## Calculated band gap, bulk modulus and shear modulus of crystals that contain chlorine

This table gives band gap, bulk modulus and shear modulus for 17 crystals that contain chlorine. The values are not measured. They were calculated with GFN1-xTB, using tblite 0.8.0.

| crystal | structure | band gap (eV) | bulk modulus (GPa) | shear modulus (GPa) |
|---|---|---|---|---|
| CuCl | rock salt | 1.23 | 85 | 25 |
| Cu3BrCl2 | Immm | 1.23 | 78 | 24 |
| AgCl | rock salt | 1.88 | 63 | 9 |
| CuCl | zinc blende | 1.76 | 60 | 13 |
| Ag3BrCl2 | Immm | 1.73 | 59 | 7 |
| Ag4BrCl3 | Pm-3m | 1.64 | 58 | 9 |
| Cu6BrCl5 | P31m | 1.85 | 58 | 12 |
| MgAg6Cl8 | Fm-3m | 1.98 | 56 | 13 |
| Cu5AuCl6 | R3 | 0.98 | 56 | 10 |
| Ag2BrCl | P4/mmm | 1.56 | 56 | 9 |
| Cu3AgCl4 | P-43m | 1.73 | 55 | 10 |
| Cu2ICl | Pmc2_1 | 2.14 | 55 | 15 |
| Cu6Br5Cl | P31m | 2.13 | 52 | 12 |
| Ag5AuCl6 | R3 | 2.08 | 42 | 5 |
| Ag4BrCl3 | P-43m | 2.64 | 40 | 5 |
| Ag4Br3Cl | P-43m | 2.62 | 38 | 5 |
| LiAg3Cl4 | P-43m | 3.06 | 38 | 5 |

The band gap is largest for LiAg3Cl4, at 3.06 eV, and smallest for Cu5AuCl6, at 0.98 eV. In general, the band gap is smaller where the bulk modulus is higher, although there are exceptions. AgCl and Cu5AuCl6 do not follow this tendency. AgCl has the higher bulk modulus (63 GPa against 56 GPa), but its band gap is larger (1.88 eV against 0.98 eV). The mean band gap is 1.63 eV for the 8 crystals that contain copper and 2.13 eV for the crystals that do not. For Cu5AuCl6 and Cu2ICl, the bulk modulus is 56 GPa and 55 GPa, respectively, which is nearly the same. The band gap is 0.98 eV and 2.14 eV, which is clearly different.